Calculated values (PET-MAD-S 1.6, UPET) of the volume per atom and formation energy are listed for 9 crystals of space group Pmmm that contain silicon.

| crystal | volume per atom (Å³) | formation energy (eV/atom) |
|---|---|---|
| Na6SiTe | 37.10 | -0.284 |
| CsLaSi4 | 28.71 | -0.319 |
| Zr2TaNbSi4 | 17.04 | -0.379 |
| TiNbSiGe | 15.82 | -0.362 |
| ZrVSi2 | 15.53 | -0.310 |
| HfTi2TaSi4 | 15.50 | -0.412 |
| TiNbSi2 | 15.12 | -0.427 |
| TiTaSi2 | 15.03 | -0.367 |
| TiVSi2 | 13.58 | -0.410 |

In most cases, the crystal with the higher formation energy also has the larger volume per atom. This does not hold for ZrVSi2 and Zr2TaNbSi4. The formation energy of ZrVSi2, -0.310 eV/atom, exceeds the -0.379 eV/atom of Zr2TaNbSi4, but the volume per atom of ZrVSi2 is smaller: 15.53 Å³ against 17.04 Å³. Na6SiTe has the largest volume per atom in the table, 37.10 Å³, and TiVSi2 the smallest, 13.58 Å³.

The calculations say nothing about whether every one of these crystals can be made. Some have only been described on paper.